### Table of ionisation energy, minimum direct gap and electron affinity for films that contain aluminium

I ran revTPSS calculations in VASP for 12 films that contain aluminium, and the table gives the ionisation energy, minimum direct gap and electron affinity that came out of them. The geometries were fixed in advance by a relaxation with PBEsol, and these calculations used them as they were.

```
crystal           crystal structure    film  ionisation energy (eV)  minimum direct gap (eV)  electron affinity (eV)
AlIn2N3(010)                   Imm2  15.2 Å                     5.0                    0.635                   4.461
AlGa2SbAs2(100)                Imm2   8.3 Å                     4.8                    0.835                   4.083
AlBP2(11-20)                    R3m   8.8 Å                     5.1                    0.928                   4.627
Al3SbAs2(010)                  Imm2  12.4 Å                     4.9                    1.113                   4.368
AlInTeC(11-20)                  R3m   7.7 Å                     4.9                    1.188                   3.812
Na3AlP2(001)                   Ibam   4.5 Å                     2.8                    1.229                   1.886
AlGaInAs3(11-20)               P3m1   8.2 Å                     5.1                    1.418                   4.026
InAlN2(110)                  P4/mmm   8.8 Å                     3.7                    1.659                   3.160
Al2InAs2P(100)                I-4m2   4.1 Å                     5.3                    1.765                   3.674
AlN(10-10)                 wurtzite  16.2 Å                     5.7                    3.018                   2.752
TaAlO4(010)                    C2/c  15.0 Å                     7.0                    3.198                   3.842
LiAlO2(001)                P4_12_12   9.4 Å                     6.3                    4.004                   2.312
```

The electron affinity ranges from 1.886 eV for Na3AlP2(001) to 4.627 eV for AlBP2(11-20). On the whole, the electron affinity is smaller where the minimum direct gap is larger, though not in every case. Compare TaAlO4(010) with Na3AlP2(001). Although TaAlO4(010) has the larger minimum direct gap, 3.198 eV against 1.229 eV, its electron affinity of 3.842 eV is larger than that of Na3AlP2(001), 1.886 eV.